Computed band gaps for a set of crystals of space group R-3c

For 8 crystals of space group R-3c, the table reports band gaps as obtained from calculations with optB88-vdW. These calculations were carried out in VASP 6.6.1. Before these calculations, all structures had been relaxed with r2SCAN. Mean atomic masses are fixed by the composition. They do not depend on the calculations.

```
crystal  band gap (eV)  mean atomic mass (u)
LaFeO3             0.0                    49
GaBO3              4.4                    26
ScBO3              4.2                    21
YScO3              3.8                    36
InBO3              3.0                    35
AlBO3              6.0                    17
Ga2O3              2.9                    37
Al2O3              6.5                    20
```

The data show a tendency for the band gap and the mean atomic mass to move in opposite directions. A crystal with a larger band gap mostly has a lower mean atomic mass. One exception concerns GaBO3 and ScBO3. Of the two, GaBO3 has the larger band gap, at 4.4 eV compared with 4.2 eV. Its mean atomic mass of 26 u is nevertheless higher than the 21 u found for ScBO3. Al2O3 shows the largest band gap in the table, with 6.5 eV. LaFeO3 lies at the other end, with 0.0 eV. A single element is replaced by the next one down its group in the series AlBO3 6.0 eV, GaBO3 4.4 eV, InBO3 3.0 eV. Each replacement lowers the band gap.